The following table gives band gap and ionisation energy for 11 films that contain phosphorus. The values were obtained from LDA calculations performed with Quantum ESPRESSO 7.5.

<table>
<tr><th>crystal</th><th>crystal structure</th><th>film</th><th>band gap (eV)</th><th>ionisation energy (eV)</th></tr>
<tr><td>K3P(0001)</td><td>P6_3/mmc</td><td>19.4 Å</td><td>0.27</td><td>2.3</td></tr>
<tr><td>B5As2P3(110)</td><td>–</td><td>8 Å, As at the surface</td><td>0.32</td><td>5.4</td></tr>
<tr><td>In2SbP(11-20)</td><td>P3m1</td><td>6.5 Å</td><td>0.57</td><td>5.2</td></tr>
<tr><td>In3SbAsP(100)</td><td>Imm2</td><td>8.6 Å</td><td>0.59</td><td>4.8</td></tr>
<tr><td>In5SbAs2P2(100)</td><td>I-4m2</td><td>8.6 Å</td><td>0.64</td><td>4.9</td></tr>
<tr><td>GaIn2AsP2(010)</td><td>Imm2</td><td>12.2 Å</td><td>0.84</td><td>5.1</td></tr>
<tr><td>GaP(10-10)</td><td>wurtzite</td><td>9.9 Å</td><td>1.27</td><td>5.4</td></tr>
<tr><td>ZnSiAsP(11-20)</td><td>R3m</td><td>3.8 Å</td><td>1.36</td><td>5.9</td></tr>
<tr><td>Al4As3P(10-10)</td><td>–</td><td>14 Å, P at the surface</td><td>1.48</td><td>5.6</td></tr>
<tr><td>GaAlP2(11-20)</td><td>P3m1</td><td>9.6 Å</td><td>1.56</td><td>5.8</td></tr>
<tr><td>AlGa4P5(11-20)</td><td>R3m</td><td>3.8 Å</td><td>1.78</td><td>5.8</td></tr>
</table>

Of all entries, the band gap is largest for AlGa4P5(11-20), at 1.78 eV, and smallest for K3P(0001), at 0.27 eV. Crystals with a larger band gap tend to have a higher ionisation energy as well.

In5SbAs2P2(100) and B5As2P3(110) run against this tendency. The band gap of In5SbAs2P2(100) is larger (0.64 eV against 0.32 eV), yet its ionisation energy is lower (4.9 eV against 5.4 eV). A mean band gap of 1.61 eV is found for the 3 entries that contain aluminium, as against 0.73 eV for the others.